For 16 crystals that contain lutetium, band gaps were computed at the revPBE level using SIESTA and are summarized in the table. Input structures were relaxed with PBE in a separate step. The mean atomic masses listed are formula-based values, not calculation results.

```
crystal      structure  band gap (eV)  mean atomic mass (u)
LaLuO3            P3m1           4.15                 72.38
LuScO3            R-3c           3.17                 53.58
La2LuAlO6         P3m1           2.49                 57.58
LuNbSi2         Pmc2_1           0.00                 81.01
LuF3             P-3m1           7.25                 57.99
LaLuAl2O6        P-3m1           3.28                 46.38
LuYTa2O8            C2           4.11                 62.81
LuBi         rock salt           0.00                191.97
LuYO3             R-3c           3.24                 62.37
LuAl2BiO6       P4/mmm           2.76                 53.39
LuYV2O8          I-4m2           2.91                 41.15
La2LuScO6         P3m1           3.54                 59.37
LuZrAu3Pt           Cm           0.00                175.36
LaLuO3            R-3c           3.88                 72.38
LuAl2      cubic Laves           0.00                 76.31
LuTiSeO6          P312           0.00                 44.20
```

For La2LuAlO6 and LuF3, mean atomic mass agrees closely (57.58 u against 57.99 u), but band gap does not (2.49 eV against 7.25 eV). Band gap varies independently of mean atomic mass across the listed crystals, as far as the table shows.